A survey of crystals of space group I4/mmm by calculated density and minimum optical phonon frequency

The table below collects the calculated density and minimum optical phonon frequency of 6 crystals of space group I4/mmm, obtained with MEAM in LAMMPS 22 Jul 2025.

\begin{tabular}{lrr}
\hline
crystal & density (g/cm³) & min. optical phonon at Γ (cm⁻¹) \\
\hline
Ni3Pd2 & 10.268 & 93.59 \\
Co4Pd & 9.590 & 113.92 \\
FeCo2Ni2 & 8.616 & 117.40 \\
FeNi2 & 8.459 & 121.58 \\
Fe2Ni & 8.121 & 166.76 \\
Fe4Ni & 8.010 & 165.15 \\
\hline
\end{tabular}

Of the crystals listed, Ni3Pd2 has the highest density, 10.268 g/cm³, and Fe4Ni the lowest, 8.010 g/cm³. Crystals with a higher density mostly have a lower minimum optical phonon frequency. For Fe2Ni, the density of 8.121 g/cm³ exceeds the 8.010 g/cm³ of Fe4Ni, yet its minimum optical phonon frequency is higher, 166.76 cm⁻¹ against 165.15 cm⁻¹, contrary to the trend.